Here are 9 crystals that contain oxygen, with their minimum direct gaps as calculated with PBE0@PBE using GPAW. The atoms sit where a prior relaxation with PBEsol placed them. Of all the numbers in the table, only the mean atomic mass is fixed by the formula instead of calculated.

```
crystal,minimum direct gap (eV),mean atomic mass (u)
Al2O3 (C2/m),7.503,20.39
LaLuO3 (P3m1),7.038,72.38
LaLuMgO4 (I4mm),5.615,57.45
LaTaO4 (I-4m2),5.491,63.98
MgZnO2 (I4_1/amd),5.454,30.42
MgGeO3 (Cmcm),5.245,28.99
SnSiO4 (P2),4.731,35.13
Nb2O5 (Pmm2),4.668,37.97
LiAg7O4 (C2/m),2.162,68.84
```

As for mean atomic mass and minimum direct gap, the table gives no sign that one tracks the other.